We calculated the band gap, formation energy, volume per atom and maximum zone-centre phonon frequency without LO shift of 13 crystals that contain chlorine. The method was PBE, and the program was VASP 6.6.1.

| crystal | band gap (eV) | formation energy (eV/atom) | volume per atom (Å³) | max. phonon at Γ, no LO shift (cm⁻¹) |
|---|---|---|---|---|
| K5Br4Cl (I4/mmm) | 4.4 | -1.86 | 36.76 | 155.8 |
| Cd2SbCl (P3m1) | 0.0 | -0.34 | 34.34 | 163.7 |
| Cd2BiCl (P-6m2) | 0.0 | -0.30 | 33.51 | 130.4 |
| CsNaCl2 (R-3m) | 4.6 | -1.85 | 32.39 | 154.3 |
| KNaCl2 (R-3m) | 5.0 | -1.89 | 27.46 | 177.9 |
| BaCu2PCl (I4mm) | 0.0 | -0.82 | 24.78 | 393.6 |
| GaCdS2Cl (P2/m) | 0.7 | -0.53 | 24.07 | 361.5 |
| BaClF (P4/nmm) | 5.4 | -3.30 | 23.90 | 272.1 |
| GaCuAsCl (I2_12_12_1) | 0.2 | -0.27 | 23.22 | 290.9 |
| ZrBrCl (P4/nmm) | 0.0 | -0.85 | 23.15 | 229.9 |
| HfBrCl (P4/nmm) | 0.0 | -0.59 | 22.13 | 242.5 |
| Li2HCl (P4/mbm) | 2.9 | -0.87 | 13.98 | 889.2 |
| Li4H3ClO3 (P2_1/m) | 4.7 | -1.64 | 11.43 | 3691.9 |

The table shows a trend. When the band gap is larger, the formation energy is mostly lower. Compare GaCdS2Cl and ZrBrCl: band gap 0.7 eV and 0.0 eV, formation energy -0.53 eV/atom and -0.85 eV/atom. Here the crystal with the larger band gap has the higher formation energy, against the trend. Compare GaCuAsCl with BaCu2PCl as well. Their band gaps are 0.2 eV and 0.0 eV, so the band gap of GaCuAsCl is larger. Their formation energies are -0.27 eV/atom and -0.82 eV/atom. The formation energy of GaCuAsCl is thus higher, which again goes against the trend. The volumes here come from PBE, which usually makes them slightly too large. The densities are therefore slightly too low.